**Results for crystals that contain sodium: band gap, mean nearest-neighbour distance and density**

We calculate band gap, mean nearest-neighbour distance and density for 7 crystals that contain sodium with PBEsol, using SIESTA, and list them below.

| crystal | structure | band gap (eV) | mean nearest-neighbour distance (Å) | density (g/cm³) |
|---|---|---|---|---|
| Na2Se | antifluorite | 2.083 | 2.942 | 2.65 |
| Rb2NaInF6 | Fm-3m | 5.262 | 2.303 | 4.29 |
| K2NaNb3O9 | P3m1 | 1.897 | 2.075 | 4.56 |
| NaAg2 | cubic Laves | 0.000 | 2.937 | 6.54 |
| Na3Bi | P6_3/mmc | 0.000 | 3.168 | 3.76 |
| NaLi2TlTe3 | P4/mmm | 0.000 | 2.969 | 4.68 |
| NaAgRe2O8 | I-4 | 2.346 | 1.872 | 6.36 |

The mean nearest-neighbour distance ranges from 1.872 Å for NaAgRe2O8 to 3.168 Å for Na3Bi. A larger band gap mostly comes with a smaller mean nearest-neighbour distance. Exceptions exist, among them Na2Se and K2NaNb3O9. The band gap of Na2Se is larger (2.083 eV versus 1.897 eV), while its mean nearest-neighbour distance is larger (2.942 Å versus 2.075 Å).